## Films that contain arsenic: surface energy, density of states near the Fermi level, band gap and work function

Below are the surface energy, density of states near the Fermi level, band gap and work function of 11 films that contain arsenic. All values were calculated with PBE in VASP 6.6.1.

| crystal | crystal structure | film | surface energy (J/m²) | DOS within 0.2 eV of the Fermi level (states/eV per atom) | band gap (eV) | work function (eV) |
|---|---|---|---|---|---|---|
| LaRh2As2(100) | P4/nmm | 4.3 Å | 0.96 | 0.9 | 0.000 | 4.014 |
| NbSiAs(100) | P4/nmm | 3.5 Å | 1.75 | 0.8 | 0.000 | 4.275 |
| VAs(100) | Pnma | 11.7 Å | 2.17 | 0.8 | 0.000 | 4.741 |
| SrPd2As2(100) | P4/nmm | 6.7 Å | 0.74 | 0.7 | 0.000 | 4.005 |
| CoNiAs2(001) | Pnnm | 12.7 Å | 1.03 | 0.7 | 0.000 | 5.005 |
| LaPd2As2(100) | I4/mmm | 6.5 Å | 1.01 | 0.5 | 0.000 | 3.892 |
| Lu2Al2InAs(010) | Amm2 | 6.3 Å | 0.85 | 0.5 | 0.000 | 3.980 |
| SrCu4As2(10-10) | R-3m | 3.6 Å | 0.90 | 0.3 | 0.000 | 3.828 |
| B2AsN(010) | C2/m | 3.9 Å | 1.13 | 0.2 | 0.000 | 4.845 |
| Ga3AsN2(100) | I-4m2 | 3.5 Å | 0.39 | 0.1 | 0.000 | 3.853 |
| YAs(001) | rock salt | 11.7 Å | 0.65 | 0.1 | 0.000 | 3.941 |

Crystals with a higher surface energy mostly have a larger work function as well. An exception is LaPd2As2(100), whose surface energy of 1.01 J/m² is higher than that of SrPd2As2(100) (0.74 J/m²), while its work function, 3.892 eV, is smaller than that of SrPd2As2(100), 4.005 eV. SrCu4As2(10-10) and YAs(001) form another exception: SrCu4As2(10-10) has the higher surface energy (0.90 J/m² against 0.65 J/m²), but its work function of 3.828 eV is smaller than the 3.941 eV of YAs(001).